Substitution energy and density of states near the Fermi level of niobium-doped crystals

We calculated the substitution energy and density of states near the Fermi level of 13 niobium-doped crystals with PBEsol, using Quantum ESPRESSO, and collected the results in the table.

```
crystal	crystal structure	defect	substitution energy (eV)	DOS within 0.4 eV of the Fermi level (states/eV per atom)
WMo3N4	P-3m1	Nb-doped, cell of 32 atoms	-1.367	0.377
TiVO4	Cmmm	Nb-doped, cell of 24 atoms	-1.270	0.361
ZrVN2	P-3m1	Nb-doped, −4.5% biaxial strain in the (0001) plane, cell of 36 atoms	-0.035	0.518
TaMoN2	P3m1	Nb-doped, cell of 32 atoms	-1.393	0.304
TiMo7	Cmmm	Nb-doped, cell of 32 atoms	0.317	0.540
TaB2	P6/mmm	Nb-doped, cell of 24 atoms	-0.276	0.309
WSi2	I4/mmm	Nb-doped, cell of 27 atoms	-0.453	0.172
ZrHf	WC type	Nb-doped, +2% biaxial strain in the (0001) plane, cell of 36 atoms	0.664	1.003
ScHf5	P-62m	Nb-doped, cell of 36 atoms	0.699	0.871
TaW2MoN4	P-3m1	Nb-doped, cell of 32 atoms	-0.181	0.418
Ta	bcc	Nb-doped, cell of 32 atoms	-0.014	1.256
TiSi	Cmmm	Nb-doped, +1.2% biaxial strain in the (100) plane, cell of 32 atoms	0.401	0.590
TiW2	CdI2 type	Nb-doped, cell of 27 atoms	0.059	0.864
```

Start with the extremes: the density of states near the Fermi level is highest for Nb-doped Ta, at 1.256 states/eV per atom, and lowest for Nb-doped WSi2, at 0.172 states/eV per atom. Compare the density of states near the Fermi level and substitution energy columns: a higher density of states near the Fermi level tends to go with a higher substitution energy.

One pair that goes against it is Nb-doped Ta (density of states near the Fermi level 1.256 states/eV per atom, substitution energy −0.014 eV) and Nb-doped TiSi (density of states near the Fermi level 0.590 states/eV per atom, substitution energy 0.401 eV). Nb-doped Ta has the higher density of states near the Fermi level, yet its substitution energy is lower. For Nb-doped TaMoN2 the density of states near the Fermi level is 0.304 states/eV per atom and the substitution energy −1.393 eV. For Nb-doped TaB2 these are 0.309 states/eV per atom and −0.276 eV: nearly the same density of states near the Fermi level, clearly different substitution energy.